### Calculated energy above the bulk, band gap and layer spacing of sheets that contain platinum

This table shows the energy above the bulk, band gap and layer spacing of 6 sheets that contain platinum. None of the values is measured: all were calculated in the unnamed code with PBE+D3(BJ).

| crystal | form | energy above the bulk (J/m²) | band gap (eV) | layer spacing (Å) |
|---|---|---|---|---|
| HfPt2Se6 | 2 layers | 0.4 | 0.58 | 5.598 |
| PtSeS | 4 layers | 0.8 | 0.00 | 4.771 |
| CdPtSb3 | 3 layers | 0.9 | 0.00 | 8.194 |
| HfPtTe2Se2 | 2 layers | 0.6 | 0.00 | 6.272 |
| TiPtTe2Se2 | 2 layers | 0.6 | 0.00 | 11.187 |
| PtSe2 | 5 layers | 0.7 | 0.00 | 4.867 |

Among the crystals in the table, TiPtTe2Se2 has the largest layer spacing (11.187 Å), and PtSeS has the smallest layer spacing (4.771 Å). Knowing the layer spacing of a crystal here tells us little about its energy above the bulk.